## Effective electron mass, band gap and effective hole mass of crystals of four elements

For each of 7 crystals of four elements, the effective electron mass, band gap and effective hole mass were calculated using r2SCAN+rVV10 as implemented in the unnamed code, and the results are collected in the following table.

| crystal | structure | electron mass (mₑ) | band gap (eV) | hole mass (mₑ) |
|---|---|---|---|---|
| MgZnSi2N4 | Pc | 0.351 | 4.058 | 1.1 |
| ZnBe3Se3S | R3m | 0.393 | 2.982 | 0.4 |
| Hf3SnPb2O9 | P-3m1 | 0.283 | 2.538 | 0.5 |
| LiWBiO6 | Imma | 0.763 | 1.889 | 5.3 |
| Y7ScIn4N12 | I4/mmm | 0.127 | 0.556 | 0.4 |
| GeBiSb3Te7 | P3m1 | 0.196 | 0.438 | 0.1 |
| In4SbAsP2 | I-42m | 0.032 | 0.363 | 0.1 |

Crystals with a larger band gap generally also have a larger effective electron mass, although the trend is not without exceptions. A comparison of MgZnSi2N4 and LiWBiO6 runs against this tendency. MgZnSi2N4 has the larger band gap of the two (4.058 eV against 1.889 eV), while its effective electron mass (0.351 mₑ) is smaller than that of LiWBiO6 (0.763 mₑ).